Calculations with PBE+D4 in CP2K yielded the density, band gap, volume per atom and formation energy of 6 crystals of space group P-4m2 that contain arsenic, which are listed below.

| crystal | density (g/cm³) | band gap (eV) | volume per atom (Å³) | formation energy (eV/atom) |
|---|---|---|---|---|
| B2SbAs | 5.76 | 0.860 | 15.7 | 0.24 |
| In2SbAs | 5.53 | 0.000 | 32.0 | -0.10 |
| In4SbAsP2 | 5.18 | 0.000 | 28.8 | -0.13 |
| Ga2SbAs | 5.40 | 0.000 | 25.9 | -0.17 |
| Al2SbAs | 4.01 | 0.833 | 25.9 | -0.24 |
| Al2AsP | 3.09 | 1.247 | 21.5 | -0.51 |

The highest formation energy in the table is that of B2SbAs, at 0.24 eV/atom, whereas Al2AsP, at -0.51 eV/atom, has the lowest. Crystals with a higher formation energy tend to have a higher density as well. An exception is In4SbAsP2: its formation energy (-0.13 eV/atom) is higher than that of Ga2SbAs (-0.17 eV/atom), yet its density (5.18 g/cm³) is lower than that of Ga2SbAs (5.40 g/cm³). Replacing one element by the next member of its group does not shift the formation energy in a single direction: B2SbAs 0.24 eV/atom, Al2SbAs -0.24 eV/atom, Ga2SbAs -0.17 eV/atom, In2SbAs -0.10 eV/atom.